This table covers 8 point defects in crystals that contain boron. Its columns show the density of states near the Fermi level and distance to the site's neighbours. Each value is the result of a calculation with r2SCAN, done in VASP 6.6.1.

| crystal | crystal structure | defect | DOS within 0.4 eV of the Fermi level (states/eV per atom) | mean distance to neighbours (Å) |
|---|---|---|---|---|
| FeB4 | Pnnm | 12.5% C | 0.41 | 1.9113 |
| ThWB4 | Cmmm | La-doped, cell of 24 atoms | 0.27 | 2.9269 |
| YB6 | Pm-3m | La-doped, cell of 28 atoms | 0.12 | 3.0176 |
| WB2 | P6_3/mmc | 3.12% Al | 0.27 | 1.9167 |
| VB2 | P6/mmm | W-doped, cell of 24 atoms | 0.37 | 2.3322 |
| YB2 | P6/mmm | C-doped, cell of 24 atoms | 0.28 | 1.8690 |
| OsB2 | Pmmn | 12.5% C | 0.24 | 1.7484 |
| B13C2 | R-3m | 7.69% N | 0.11 | 1.8135 |

At the top for distance to the site's neighbours stands La-doped YB6, with 3.0176 Å. At the bottom stands OsB2 with 12.5% C, with 1.7484 Å. In this set, the density of states near the Fermi level does not track the distance to the site's neighbours. The two seem unrelated. Compare FeB4 with 12.5% C and WB2 with 3.12% Al. Their distance to the site's neighbours barely differs: 1.9113 Å against 1.9167 Å. Their density of states near the Fermi level does: 0.41 states/eV per atom against 0.27 states/eV per atom.